Using GPAW 26.7.0 at the PBE level, we computed the elastic constant C12, elastic constant C11, elastic constant C44 and band gap of 6 crystals of three elements. The table collects these results.

```
crystal	C12 (GPa)	C11 (GPa)	C44 (GPa)	band gap (eV)
LaSnPb2 (P4/mmm)	40.74	70.85	28	0.00
CuAg2Sn (Heusler)	86.41	75.82	33	0.00
ZrCoAs (half-Heusler)	92.78	271.64	78	1.22
Sc2AlN3 (P-3m1)	119.77	431.54	137	0.43
CaSiO3 (cubic perovskite)	150.11	344.90	199	3.39
MnNi2Si (Heusler)	183.80	184.41	65	0.00
```

In most cases, the crystal with the higher elastic constant C44 also has the larger band gap. Compare Sc2AlN3 with ZrCoAs. Although Sc2AlN3 has the higher elastic constant C44 of the two (137 GPa against 78 GPa), its band gap of 0.43 eV is smaller than the 1.22 eV of ZrCoAs.